Calculated mean nearest-neighbour distance and surface energy for films with (110) faces

This table contains 14 films with (110) faces with their mean nearest-neighbour distance and surface energy, calculated with PET-OMat-S in UPET 0.3.1.

| crystal | crystal structure | film | mean nearest-neighbour distance (Å) | surface energy (J/m²) |
|---|---|---|---|---|
| Al2RhOs(110) | Heusler | 16.9 Å | 2.5861 | 2.183 |
| MnNi2Sn(110) | Heusler | 4.3 Å | 2.5140 | 1.248 |
| MnNi(110) | CsCl type | 12.2 Å | 2.4835 | 1.794 |
| HfTiCN(110) | P4/mmm | 8.8 Å | 2.1530 | 1.310 |
| Al2RhRu(110) | P4/mmm | 10.5 Å | 2.5694 | 2.049 |
| Al7Co(110) | P2/m | 7.2 Å | 2.6031 | 0.806 |
| NiPt(110) | P4/mmm | 17.1 Å | 2.6195 | 2.134 |
| Al3In(110) | Pmmm | 7.2 Å | 2.9183 | 0.517 |
| FeRh(110) | CsCl type | 10.6 Å | 2.5625 | 1.917 |
| HfIrSi2(110) | Pmn2_1 | 9.9 Å | 2.4949 | 1.349 |
| Mn2ZnNi(110) | P4/mmm | 4.1 Å | 2.4795 | 1.532 |
| VCoSi(110) | half-Heusler | 9.6 Å | 2.2915 | 2.511 |
| ScP(110) | rock salt | 7.4 Å | 2.5692 | 1.468 |
| TiSiGe(110) | F222 | 4.2 Å | 2.5138 | 1.655 |

Mean nearest-neighbour distance: maximum 2.9183 Å for Al3In(110), minimum 2.1530 Å for HfTiCN(110). Mean nearest-neighbour distance and surface energy show no clear relation in this table. For Al7Co(110) and NiPt(110), mean nearest-neighbour distance is nearly the same, 2.6031 Å and 2.6195 Å. Surface energy, at 0.806 J/m² and 2.134 J/m², is clearly different.